## Calculated band gap, mean nearest-neighbour distance and density for crystals of space group P-43m

This table collects calculated band gap, mean nearest-neighbour distance and density for 11 crystals of space group P-43m, obtained with optB88-vdW in SIESTA 5.4.2. The mean atomic mass is taken from the formula, so it is not an output of the calculations.

| crystal | band gap (eV) | mean nearest-neighbour distance (Å) | density (g/cm³) | mean atomic mass (u) |
|---|---|---|---|---|
| Si5C3 | 0.0 | 2.017 | 2.806 | 22.06 |
| Al3InN4 | 2.6 | 1.958 | 4.377 | 31.47 |
| Be4Se3S | 2.9 | 2.181 | 3.791 | 38.13 |
| VCu3S4 | 1.0 | 2.269 | 3.897 | 46.23 |
| Ge5C3 | 0.0 | 2.125 | 5.442 | 49.90 |
| Ga4SbP3 | 0.3 | 2.460 | 4.375 | 61.70 |
| Zn3Sb2P4 | 0.0 | 2.610 | 4.181 | 62.62 |
| VCu3Se4 | 0.8 | 2.406 | 5.268 | 69.68 |
| Cd3Sb2P4 | 0.0 | 2.718 | 4.712 | 78.29 |
| Ag3AuCl4 | 0.9 | 2.613 | 4.997 | 82.80 |
| In4Sb3As | 0.0 | 2.788 | 5.325 | 112.44 |

The mean nearest-neighbour distance and the mean atomic mass tend to rise together: a larger mean nearest-neighbour distance usually goes with a higher mean atomic mass. Si5C3 and Al3InN4 break the pattern. The mean nearest-neighbour distance is 2.017 Å for Si5C3 and 1.958 Å for Al3InN4, yet the mean atomic mass of Si5C3, 22.06 u, is lower than the 31.47 u of Al3InN4.